Calculations with r2SCAN in the unnamed plane-wave code gave the Debye temperature and elastic constant C13 shown here. The set covers 8 crystals that contain gallium.

| crystal | elastic Debye temperature (K) | C13 (GPa) |
|---|---|---|
| GaIn6Sb7 (R3) | 209 | 23.99 |
| Ga2In5Sb7 (R3m) | 211 | 25.42 |
| GaIn6As7 (R3) | 259 | 32.40 |
| Ga2In5As7 (R3m) | 264 | 32.90 |
| GaIn6P7 (R3) | 320 | 38.15 |
| Ga2In5N7 (R3m) | 419 | 88.68 |
| Ga3AsN2 (I-4m2) | 466 | 103.88 |
| Zn2GaPN4 (I-4) | 666 | 159.69 |

No pair of crystals is out of order: a higher rank in Debye temperature always means a higher rank in elastic constant C13. One element changes down a group: GaIn6P7 320 K, GaIn6As7 259 K, GaIn6Sb7 209 K. The Debye temperature falls at each step. Split the table by whether the crystals contain nitrogen. The 3 that do have a mean Debye temperature of 517 K. The others have 253 K.